For this exercise we take 17 films with (110) faces that contain palladium and tabulate their mean nearest-neighbour distance and work function, values that were calculated with PBEsol using Quantum ESPRESSO.

| crystal | crystal structure | film | mean nearest-neighbour distance (Å) | work function (eV) |
|---|---|---|---|---|
| HfAlPd(110) | half-Heusler | 8.7 Å | 2.560 | 4.0 |
| Mn2PdPt(110) | Pmmm | 4.4 Å | 2.586 | 4.6 |
| PdPt3Mo2(110) | Pmm2 | 9.0 Å | 2.628 | 5.3 |
| ZrAuPd(110) | – | 10 Å, Pd at the surface | 2.723 | 4.2 |
| NiPdSi2(110) | Pmc2_1 | 8.8 Å | 2.299 | 4.7 |
| Au7Pd2(110) | – | 13 Å, Pd at the surface | 2.744 | 4.7 |
| Zr2ZnPd(110) | P4/mmm | 9.5 Å | 2.806 | 4.3 |
| Fe2PdPt(110) | Pmmm | 6.5 Å | 2.595 | 5.0 |
| PdPb4(110) | Ccce | 11.8 Å | 2.796 | 3.9 |
| Zn2PdPt(110) | Pmmm | 8.7 Å | 2.594 | 5.0 |
| Fe3Pd(110) | Fm-3m | 6.2 Å | 2.487 | 4.8 |
| MnPd(110) | CsCl type | 8.7 Å | 2.618 | 4.6 |
| AlPd(110) | CsCl type | 12.9 Å | 2.590 | 4.8 |
| AlIn2Pd3(110) | – | 14 Å, Al at the surface | 2.705 | 4.8 |
| Li2GaPd(110) | F-43m | 10.6 Å | 2.532 | 3.8 |
| MgIn2Pd3(110) | – | 14 Å, Mg at the surface | 2.754 | 4.4 |
| Li2InPd(110) | F-43m | 6.7 Å | 2.638 | 3.8 |

In this set of crystals, knowing the mean nearest-neighbour distance tells us little about the work function. Compare PdPt3Mo2(110) and Li2InPd(110). Their mean nearest-neighbour distance is almost equal (2.628 Å and 2.638 Å), while the work function is 5.3 eV for the first and 3.8 eV for the second.